The table below lists the change in volume per atom and density of states near the Fermi level of 14 point defects in crystals that contain platinum, as calculated with PBE in VASP.

| crystal | crystal structure | defect | change in volume (%) | DOS within 0.4 eV of the Fermi level (states/eV per atom) |
|---|---|---|---|---|
| Hg4Pt | Im-3m | 25% Mg | -3.50 | 0.2 |
| AlCuPt2 | P4/mmm | 25% Ag | 2.52 | 0.2 |
| PdPtSi2 | Pmn2_1 | Au-doped, cell of 32 atoms | 0.98 | 0.3 |
| Co2PdPtSi2 | P-4m2 | 25% Cu | 1.59 | 0.4 |
| PtSn | NiAs type | 6.25% Ag | 0.67 | 0.4 |
| Al4Cu2PtRu | Cmm2 | 25% Fe | -1.20 | 0.5 |
| PtIrO4 | P-42_1m | P-doped, cell of 24 atoms | 4.27 | 0.5 |
| TiAlCoPt | Pmmm | 25% Sc | 1.86 | 0.7 |
| BaPt5 | P6/mmm | 25% La, −1.5% biaxial strain in the (0001) plane | -0.08 | 0.7 |
| Fe3Ni4Pd2Pt3 | Pmm2 | 25% Mn | 1.74 | 1.0 |
| CoCuPt2 | Pmmm | 25% Pd | -0.33 | 1.0 |
| PdPt | P4/mmm | 25% Fe, −0.75% biaxial strain in the (001) plane | -1.37 | 1.3 |
| Pt | fcc | Co-doped, cell of 27 atoms | -0.82 | 1.5 |
| Pt2Rh | CdI2 type | 25% Pd, +1.5% biaxial strain in the (0001) plane | 0.40 | 1.7 |

When the density of states near the Fermi level is compared with the change in volume per atom across the table, no systematic trend emerges. Of the crystals listed, P-doped PtIrO4 has the largest change in volume per atom, 4.27 %, and Hg4Pt with 25% Mg has the smallest change in volume per atom, -3.50 %.